Computed band gaps: crystals of space group P3m1 that contain selenium

For 11 crystals of space group P3m1 that contain selenium, band gaps were calculated with SCAN in GPAW and are tabulated below. The geometries come from an earlier PBE relaxation. The column of mean atomic mass needs no calculation, since the formula fixes it.

| crystal | band gap (eV) | mean atomic mass (u) |
|---|---|---|
| Be3CdSe2S2 | 2.66 | 45 |
| NaLiSe2 | 0.67 | 47 |
| Mg3CdSe2S2 | 2.54 | 51 |
| Mg3HgSeS3 | 1.55 | 56 |
| Zn2SeS | 1.86 | 60 |
| MgCdSeS | 1.80 | 62 |
| CdCu3Se2S2 | 0.00 | 66 |
| Cd3SnSe2S2 | 1.11 | 85 |
| Cd3HgSeS3 | 0.62 | 89 |
| ZnCdTeSe | 0.97 | 96 |
| MgHg3Se2S2 | 0.00 | 106 |

Broadly, a crystal with a higher mean atomic mass has a smaller band gap. Compared with NaLiSe2, MgCdSeS has a higher mean atomic mass (62 u, 47 u) and still a larger band gap (1.80 eV, 0.67 eV).